The minimum direct gaps of crystals of two elements

Calculations with r2SCAN, carried out in GPAW, give the minimum direct gaps of the 11 crystals of two elements listed below. Prior to the calculations reported here, each structure was relaxed with PBE. As for the mean atomic mass, it follows from the formula rather than from the calculations.

```
crystal           mean atomic mass (u)  minimum direct gap (eV)
Li3Sb (P6_3/mmc)                  35.6                     2.39
SiO2 (Fd-3m)                      20.0                     6.03
Li3Bi (P6_3/mmc)                  57.4                     1.40
OsAs2 (Pnnm)                     113.4                     1.05
TiO2 (Fd-3m)                      26.6                     3.72
ZnSe (P6_422)                     72.2                     1.09
GeO2 (P4_12_12)                   34.9                     3.88
Y2O3 (P-3m1)                      45.2                     5.09
SiO2 (I4_1/amd)                   20.0                     7.45
ScN (rock salt)                   29.5                     1.33
ZrO2 (P4_2/nmc)                   41.1                     4.67
```

A tendency can be seen for the mean atomic mass to be lower in crystals whose minimum direct gap is larger. For Y2O3 and ScN the tendency does not hold. With 5.09 eV, the minimum direct gap of Y2O3 is larger than the 1.33 eV of ScN, yet its mean atomic mass, 45.2 u, is higher than 29.5 u. Taken on their own, the 6 crystals that contain oxygen give a mean minimum direct gap of 5.14 eV, against 1.45 eV for the rest.